The table lists the distance to the site's neighbours and change in volume per atom of 9 point defects in crystals that contain iridium, calculated with PET-OMAD-S in UPET 0.3.1.

```
crystal,crystal structure,defect,mean distance to neighbours (Å),change in volume (%)
TiZnIr2,Heusler,12.5% W,2.6151,0.6
PdIrSi2,Pmn2_1,12.5% Zn,2.6332,0.1
Al3Rh2Ir,Cmmm,"Cd-doped, cell of 24 atoms",2.6691,1.9
NiIr11,P-6m2,9.09% Cu,2.6675,-1.2
Sc4Ir7Si6,Im-3m,"Zr-doped, cell of 34 atoms",2.8567,0.2
Zr2Ir,I4/mcm,"Nb-doped, cell of 24 atoms",3.1879,-1.0
Li2IrReO6,R3,"Nb-doped, cell of 40 atoms",1.9672,1.0
PdIr2,I4/mmm,"In-doped, cell of 27 atoms",2.7421,1.2
ZnIr2B2,I4/mmm,"Al-doped, cell of 25 atoms",2.7353,0.2
```

In this set, knowing the distance to the site's neighbours gives no useful indication of the change in volume per atom. Nb-doped Zr2Ir has the largest distance to the site's neighbours in the table (3.1879 Å), and Nb-doped Li2IrReO6 has the smallest distance to the site's neighbours (1.9672 Å). Cd-doped Al3Rh2Ir and NiIr11 with 9.09% Cu have nearly the same distance to the site's neighbours (2.6691 Å and 2.6675 Å) but clearly different changes in volume per atom (1.9 % and -1.2 %).